Here we look at 11 films that contain indium. Their surface energy and mean nearest-neighbour distance, as listed below, are results of calculations with SevenNet-l3i5, performed in SevenNet 0.13.0.

| crystal | crystal structure | film | surface energy (J/m²) | mean nearest-neighbour distance (Å) |
|---|---|---|---|---|
| InBi(100) | P4/nmm | 5.0 Å | 0.25 | 3.199 |
| Ga4InAs5(100) | Imm2 | 4.1 Å | 0.43 | 2.444 |
| In4P3N(11-20) | R3m | 10.2 Å | 0.44 | 2.390 |
| AlInSbAs(11-20) | R3m | 6.6 Å | 0.46 | 2.575 |
| AlGa2In2P5(11-20) | R3m | 4.0 Å | 0.53 | 2.361 |
| AlGa2In3P6(100) | C2 | 18.0 Å | 0.62 | 2.428 |
| AlInP2(010) | Pmc2_1 | 13.8 Å | 0.66 | 2.439 |
| AlGaIn2P4(010) | Cm | 8.1 Å | 0.67 | 2.410 |
| Sc3In2N5(110) | I4/mmm | 4.5 Å | 0.82 | 2.187 |
| AlInO3(010) | Cc | 9.2 Å | 1.15 | 1.812 |
| Al2InN3(110) | Cmc2_1 | 14.7 Å | 1.67 | 1.923 |

The surface energy ranges from 0.25 J/m² for InBi(100) to 1.67 J/m² for Al2InN3(110). When we compare surface energy and mean nearest-neighbour distance, we find that they tend to move in opposite directions: a higher surface energy mostly goes with a smaller mean nearest-neighbour distance. Not every crystal fits this picture. For AlInP2(010) the surface energy is 0.66 J/m², which is higher than the 0.44 J/m² of In4P3N(11-20), but for In4P3N(11-20) the mean nearest-neighbour distance is 2.390 Å, and that of AlInP2(010), 2.439 Å, is larger. It is useful to divide the table into two groups. For the 3 crystals that contain nitrogen, the mean surface energy is 0.98 J/m². For the other crystals it is 0.60 J/m².